**Calculated effective electron mass and minimum direct gap for crystals that contain molybdenum**

The table below covers 8 crystals that contain molybdenum. The effective electron mass and minimum direct gap in it were calculated with PBEsol, using GPAW. The structures weren't relaxed again. They had been relaxed with PBE+D3(BJ) before. The mean atomic mass column is just worked out from the formula of each crystal.

```
crystal	structure	electron mass (mₑ)	minimum direct gap (eV)	mean atomic mass (u)
W3MoTe4Se4	Pmm2	0.6	0.804	122.8
WMoTe2Se2	P-6m2	0.7	0.559	115.5
MoTeSe	R3m	0.5	1.379	100.8
Mo2TeSe2S	P3m1	0.6	1.361	84.9
WMo3SeS7	P3m1	0.7	1.185	64.6
Mo2SeS3	P3m1	0.6	1.316	61.2
MoS2	R3m	0.6	1.766	53.4
MoS2	P6_3/mmc	0.6	1.692	53.4
```

If you sort by mean atomic mass, the minimum direct gap mostly goes down, so a higher mean atomic mass tends to come with a smaller minimum direct gap. Not every crystal fits, though. MoTeSe has a mean atomic mass of 100.8 u against 64.6 u for WMo3SeS7, but its minimum direct gap, at 1.379 eV, is larger than the 1.185 eV of WMo3SeS7. For minimum direct gap, the two ends are MoS2 (R3m) at 1.766 eV and WMoTe2Se2 at 0.559 eV.